### Computed Poisson's ratio, formation energy and estimated Vickers hardness of crystals that contain antimony

I ran PBEsol calculations in VASP for 9 crystals that contain antimony, and the table gives their Poisson's ratio, formation energy and estimated Vickers hardness.

```
crystal       structure  Poisson's ratio  formation energy (eV/atom)  estimated Vickers hardness (GPa)
In2SbAs            P3m1           0.3034                       -0.10                              3.26
In3SbP2            P3m1           0.2999                       -0.11                              3.87
Ga2InSb3           P3m1           0.2856                       -0.08                              3.59
Ga2InSb3         P6_3mc           0.2842                       -0.07                              3.59
GaIn2Sb3           Imm2           0.2837                       -0.08                              3.46
Ga3In2SbAs4       I-4m2           0.2830                       -0.19                              4.50
Al2InSbP2            Cm           0.2801                       -0.30                              5.27
AlGaIn2SbAs3       Pmm2           0.2799                       -0.21                              4.53
Al2GaInSb4        P-42m           0.2745                       -0.09                              4.04
```

Crystals with a higher estimated Vickers hardness mostly have a lower Poisson's ratio. In3SbP2 does not follow this: its estimated Vickers hardness is higher than that of GaIn2Sb3 (3.87 GPa against 3.46 GPa), yet its Poisson's ratio is higher (0.2999 against 0.2837). Comparing Al2InSbP2 with Al2GaInSb4 gives another exception, since for Al2InSbP2 a higher estimated Vickers hardness (5.27 GPa against 4.04 GPa) comes together with a Poisson's ratio that is higher (0.2801 against 0.2745). The 6 crystals that contain gallium have a mean Poisson's ratio of 0.2818, the others a mean of 0.2945. The Poisson's ratio is highest for In2SbAs (0.3034) and lowest for Al2GaInSb4 (0.2745).